I ran PBE+D3(BJ) calculations in SIESTA 5.4.2 for 18 crystals that contain arsenic, and the table gives their minimum direct gap, volume per atom and density.

| crystal | structure | minimum direct gap (eV) | volume per atom (Å³) | density (g/cm³) |
|---|---|---|---|---|
| KSr2AsI2 | P-6m2 | 1.208 | 37.194 | 4.0 |
| MgCd2AsP | P3m1 | 0.314 | 21.035 | 5.6 |
| Ga2AsP | P3m1 | 0.908 | 21.888 | 4.7 |
| GaAs | wurtzite | 0.399 | 23.397 | 5.1 |
| AlAs | zinc blende | 2.055 | 23.190 | 3.6 |
| Ga7SbAs2P4 | Cm | 0.724 | 22.405 | 4.7 |
| Ba2NaLiAs2 | P-62m | 0.754 | 28.186 | 4.5 |
| Al4In3As4P3 | R3m | 0.959 | 24.234 | 4.1 |
| Al2In3As3P2 | R3m | 0.558 | 25.376 | 4.5 |
| AlGa4As5 | R3m | 0.576 | 23.419 | 4.8 |
| AlIn3As3P | P3m1 | 0.325 | 26.578 | 4.9 |
| GaInAsP | I2_12_12_1 | 0.558 | 24.460 | 4.9 |
| Ga2AsP | R3m | 0.961 | 21.951 | 4.6 |
| Li3As | P6/mmm | 1.262 | 20.798 | 1.9 |
| Al3SbAsP | Cm | 0.846 | 24.090 | 3.5 |
| AlInAs2 | Pmn2_1 | 0.683 | 25.823 | 4.7 |
| AlGa3As2P2 | Cm | 1.217 | 21.801 | 4.3 |
| Ga5InAs5P | Cm | 0.317 | 23.692 | 5.1 |

In this set, AlAs has the largest minimum direct gap and MgCd2AsP the smallest minimum direct gap, with values of 2.055 eV and 0.314 eV. Crystals with a larger minimum direct gap mostly have a lower density. The tendency does not hold for AlGa3As2P2 and Al3SbAsP. With 1.217 eV against 0.846 eV, AlGa3As2P2 has the larger minimum direct gap, but its density, 4.3 g/cm³, is higher than that of Al3SbAsP, 3.5 g/cm³.